### Comparing static permittivity, formation energy and electronic permittivity in crystals of space group C2

The table below lists the static permittivity, formation energy and electronic permittivity of 11 crystals of space group C2. All values were calculated with r2SCAN in the unnamed code.

```
crystal	static relative permittivity	formation energy (eV/atom)	electronic relative permittivity
TiSi2O6	5.41	-3.072	2.8
TiSi2GeO8	4.86	-2.721	2.6
Y2ScCu2AgO6	11.50	-2.540	4.9
Ga3AsP2O12	5.71	-2.092	2.7
SiGe2SnO8	5.39	-1.981	2.8
Ge3SnO8	5.74	-1.671	2.9
Li2Ga2SeS3	7.55	-1.172	4.8
Al2Ga4PN5	10.52	-0.726	6.0
Al2Ag2TeSe3	8.83	-0.657	6.5
Ge3SnS8	8.19	-0.425	5.3
Sn2SeS3	8.80	-0.423	5.3
```

Among these crystals, the formation energy is highest for Sn2SeS3, where it reaches −0.423 eV/atom. It is lowest for TiSi2O6, at −3.072 eV/atom. Comparing any two crystals in the table, the one with the higher electronic permittivity will usually have the higher formation energy too. This is a general pattern rather than a rule without exceptions.

We can see an exception when we compare Y2ScCu2AgO6 with SiGe2SnO8. Y2ScCu2AgO6 has the higher electronic permittivity (4.9 against 2.8), and yet its formation energy of −2.540 eV/atom is lower than the −1.981 eV/atom of SiGe2SnO8. A second exception appears when we compare Al2Ag2TeSe3 with Sn2SeS3. The electronic permittivity of Al2Ag2TeSe3 is 6.5, against 5.3 for Sn2SeS3, yet its formation energy of −0.657 eV/atom is lower than the −0.423 eV/atom of Sn2SeS3. If we pick out the 6 crystals that contain oxygen, their mean formation energy comes to −2.346 eV/atom. The others have a mean formation energy of −0.681 eV/atom.